### Crystals of space group P4/mmm, calculated volume per atom and minimum direct gap

Using the unnamed code with r2SCAN, we computed the volume per atom and minimum direct gap of 12 crystals of space group P4/mmm. The table gives the values.

| crystal | volume per atom (Å³) | minimum direct gap (eV) |
|---|---|---|
| SrHf2PbO6 | 14.0 | 3.7 |
| CaZr2PbO6 | 14.1 | 3.4 |
| MgZrAl2O6 | 9.5 | 3.1 |
| BaHfAl2O6 | 10.4 | 3.0 |
| BaCaTi2O6 | 12.1 | 2.5 |
| BaZrSeO2 | 19.7 | 2.4 |
| Ca2TiPbO6 | 13.1 | 2.1 |
| Ti2SnPb3O9 | 12.7 | 2.1 |
| NaCa2Sb3O10 | 13.8 | 0.8 |
| Ti3GeO8 | 9.1 | 0.7 |
| YCd4PO4 | 16.4 | 0.6 |
| YCd4AsO4 | 16.8 | 0.3 |

No clear trend linked the minimum direct gap to the volume per atom in this set of crystals.